Table of band gaps for crystals that contain lithium

Calculated band gaps for 7 crystals that contain lithium. Method rSCAN, program Quantum ESPRESSO. Input structures: relaxed with r2SCAN. Mean atomic mass is not a calculated result. It follows from the formula.

```
crystal               band gap (eV)  mean atomic mass (u)
LiNbO3 (R3c)                  3.994                    30
Li2TaNbO6 (R3)                3.916                    38
LiNbO3 (Amm2)                 2.986                    30
LiNbO3 (P4mm)                 2.428                    30
LiZnP (half-Heusler)          1.579                    34
Li4HgP2 (R-3m)                0.786                    41
LiCu2 (P6/mmm)                0.000                    45
```

Where the band gap is larger, the mean atomic mass is mostly lower. Exception: Li2TaNbO6 has the larger band gap (3.916 eV vs 2.428 eV for LiNbO3 (P4mm)), but its mean atomic mass is higher (38 u vs 30 u). Mean band gap: 3.331 eV for the 4 crystals that contain niobium, 0.788 eV for the others. LiNbO3 (R3c) has the largest band gap in the table, 3.994 eV. LiCu2 has the smallest, 0.000 eV. Band gap is almost the same for LiNbO3 (R3c) and Li2TaNbO6, 3.994 eV and 3.916 eV. Mean atomic mass differs clearly: 30 u and 38 u.